**Summary of density of states near the Fermi level and work function for films with (0001) faces**

Calculated values of density of states near the Fermi level and work function are given below for 6 films with (0001) faces. All were obtained with PBE in CP2K. The geometries were taken from an earlier relaxation with LDA.

| crystal | crystal structure | film | DOS within 0.2 eV of the Fermi level (states/eV per atom) | work function (eV) |
|---|---|---|---|---|
| TaSi2(0001) | P6_222 | 8.7 Å | 0.7 | 4.339 |
| La3Sc(0001) | P6_3/mmc | 8.5 Å | 1.8 | 3.215 |
| Ti2O3(0001) | R-3c | 4.6 Å | 0.6 | 3.215 |
| Ti3Pb(0001) | P6_3/mmc | 9.4 Å | 1.5 | 4.312 |
| Mo2P2O(0001) | R-3m | 18.6 Å | 0.7 | 4.836 |
| Hf(0001) | P6/mmm | 13.1 Å | 0.7 | 3.198 |

Within this set, the work function cannot be inferred from the density of states near the Fermi level, as no clear relation between them is seen. Of the crystals listed, La3Sc(0001) has the highest density of states near the Fermi level, at 1.8 states/eV per atom, and Ti2O3(0001) the lowest, at 0.6 states/eV per atom.